Crystals that contain oxygen: linear thermal expansion coefficient at 300 K and elastic constant C33

I ran PBEsol calculations in Quantum ESPRESSO for 16 crystals that contain oxygen. The table gives the resulting linear thermal expansion coefficient at 300 K and elastic constant C33 for each of them.

| crystal | linear thermal expansion at 300 K (×10⁻⁶/K) | C33 (GPa) |
|---|---|---|
| ZrSiO4 (I4_1/amd) | 3 | 467 |
| ZrTiO4 (I4_1/amd) | 3 | 372 |
| YAsO4 (I4_1/amd) | 4 | 318 |
| BeO (P4_2/mnm) | 4 | 462 |
| ZrCO4 (I4_1/amd) | 5 | 589 |
| BaSb2O6 (P-31m) | 5 | 104 |
| Al2O3 (R-3c) | 6 | 465 |
| MgSiO3 (R-3) | 7 | 348 |
| ZrCdO3 (R-3) | 8 | 172 |
| La2SO2 (P-3m1) | 9 | 168 |
| MgZnO2 (R-3m) | 12 | 318 |
| LiNbO3 (R3c) | 12 | 235 |
| CaMoO4 (I4_1/a) | 13 | 126 |
| RbLaO2 (R-3m) | 14 | 102 |
| WPbO4 (I4_1/a) | 14 | 96 |
| LiRhO2 (R-3m) | 16 | 162 |

In most cases, the crystals whose linear thermal expansion coefficient at 300 K is larger are those whose elastic constant C33 is lower. Compare MgZnO2 with BaSb2O6: with linear thermal expansion coefficient at 300 K values of 12 ×10⁻⁶/K and 5 ×10⁻⁶/K, the linear thermal expansion coefficient at 300 K of MgZnO2 is larger. Its elastic constant C33, however, is higher, at 318 GPa against 104 GPa.